# Computed formation energy and volume per atom of crystals that contain boron

Here we have 11 crystals that contain boron, and for each of them the formation energy and volume per atom as calculated with PET-OMat-S+D3(BJ). The calculations were run in UPET 0.3.1.

```
crystal,structure,formation energy (eV/atom),volume per atom (Å³)
In4BSb3As2,Cm,0.0731,28.40
AlB7As8,Imm2,0.5641,19.26
BP,R-3m,-0.3718,11.46
Al2BAs3,Imm2,-0.1592,19.46
InBSbP,R3m,0.1199,21.58
AlB5SbN5,Cm,-0.8396,13.34
CaB6,Pm-3m,-0.4097,9.93
AlB5P3N3,Amm2,-0.1267,12.54
Ga3BSbAs3,Cm,-0.0094,21.77
B6SbN7,Fmm2,-0.7018,10.19
B6SbP5,P31m,-0.2656,12.32
```

On the whole, crystals with a higher formation energy also have a larger volume per atom, though the pattern is not without exceptions. One exception is AlB7As8 compared with Ga3BSbAs3. Although the formation energy of AlB7As8 is higher, at 0.5641 eV/atom against -0.0094 eV/atom, its volume per atom of 19.26 Å³ is smaller than the 21.77 Å³ of Ga3BSbAs3. Among the crystals, 4 contain arsenic. Their mean volume per atom is 22.22 Å³, whereas that of the others is 13.05 Å³.